**Point defects in crystals that contain tin: calculated distance to the site's neighbours and change in volume per atom**

The table below lists the distance to the site's neighbours and change in volume per atom of 10 point defects in crystals that contain tin, calculated with GFN1-xTB in tblite 0.8.0.

```
crystal   crystal structure                                                               defect  mean distance to neighbours (Å)  change in volume (%)
Si7Sn                   R3m                     14.3% Co, +1% biaxial strain in the (0001) plane                            2.370                -12.99
SiGe2Sn               P-4m2                                            C-doped, cell of 32 atoms                            2.115                 -4.30
Ge3Sn                  P3m1                                                              11.1% P                            2.467                 -1.28
Si5Sn                  P2/m                                           In-doped, cell of 24 atoms                            2.713                 -0.92
Si5Sn3                  R3m  P-doped, +1.6% biaxial strain in the (0001) plane, cell of 32 atoms                            2.451                 -0.65
Ge4Sn                  C2/m                                                              4.17% P                            2.516                 -0.51
GeSn                  I-4m2                    12.5% As, +1.5% biaxial strain in the (001) plane                            2.685                  0.35
Ge9Sn                   R3m                                           Ga-doped, cell of 30 atoms                            2.560                  0.54
SiGe5Sn2                R3m                                                             12.5% Bi                            2.680                  0.71
Si4Sn                  C2/m                                                               25% Bi                            2.705                  1.00
```

On the whole, the larger the change in volume per atom, the larger the distance to the site's neighbours. Ga-doped Ge9Sn goes against the trend when set beside In-doped Si5Sn. Its change in volume per atom is larger, 0.54 % against -0.92 %, while its distance to the site's neighbours is smaller, 2.560 Å against 2.713 Å. In-doped Si5Sn has the largest distance to the site's neighbours in the set, at 2.713 Å, while the smallest distance to the site's neighbours belongs to C-doped SiGe2Sn, at 2.115 Å.